For 11 crystals of space group P2/m, degree of spin polarisation near the Fermi level and density of states near the Fermi level were computed with PBEsol, using FLEUR, and are collected below. The mean atomic mass follows from the formula alone and is not an output of the runs.

| crystal | degree of spin polarisation (%) | DOS within 0.2 eV of the Fermi level (states/eV per atom) | mean atomic mass (u) |
|---|---|---|---|
| CoNi | 72.0 | 1.120 | 58.8 |
| Co2Cu | 70.3 | 1.105 | 60.5 |
| FeNi3 | 68.8 | 1.094 | 58.0 |
| Co3Ni | 62.7 | 0.832 | 58.9 |
| MnFeCoNi | 42.9 | 1.367 | 57.1 |
| Co8PdRu | 42.3 | 1.242 | 67.9 |
| Fe7Co | 28.0 | 0.900 | 56.2 |
| MnFe3NiPt3 | 26.5 | 0.754 | 108.3 |
| Fe3NiPt3Ir | 24.5 | 0.767 | 125.5 |
| MnCr3Se4 | 17.0 | 0.746 | 65.9 |
| HfNb2VN4 | 12.8 | 0.542 | 58.9 |

As a rule, though with exceptions, the degree of spin polarisation near the Fermi level is higher in crystals whose density of states near the Fermi level is higher. Not every pair follows the tendency. The density of states near the Fermi level of MnFeCoNi is higher than that of Co2Cu (1.367 states/eV per atom versus 1.105 states/eV per atom), while its degree of spin polarisation near the Fermi level of 42.9 % is lower than the 70.3 % of Co2Cu. The 6 crystals that contain cobalt have a mean degree of spin polarisation near the Fermi level of 53.0 %, against 29.9 % for the rest.